Worked example: minimum direct gaps of crystals that contain selenium

The minimum direct gaps of 9 crystals that contain selenium were calculated with LDA in GPAW 26.7.0, and the results are collected in the following table. The crystal structures used here had been relaxed beforehand with another method, PBE. The mean atomic mass is fixed by the formula, so it is not among the calculated results.

```
crystal,structure,minimum direct gap (eV),mean atomic mass (u)
ZnBe3TeSe2S,Cm,1.71,51.25
Na3CaYSe4,P-43m,2.43,57.09
Mg4Te3Se,P3m1,1.65,69.87
Zn4CdSe4S,Imm2,0.84,72.19
Zn3TeSeS,Cm,0.79,72.46
GeSe2,I-42d,1.50,76.86
CaHgGeSe3,P-6,1.30,91.70
BiSeCl,Pnma,1.48,107.80
Pb3TeSe2,Immm,0.30,151.19
```

Broadly speaking, the crystals with a larger minimum direct gap are those with a lower mean atomic mass, though the link is a tendency rather than a rule. BiSeCl and Zn3TeSeS go against this tendency. BiSeCl has the larger minimum direct gap (1.48 eV against 0.79 eV), yet its mean atomic mass is higher: 107.80 u against 72.46 u. Of all the crystals in the table, Na3CaYSe4 has the largest minimum direct gap, 2.43 eV, and Pb3TeSe2 the smallest, 0.30 eV.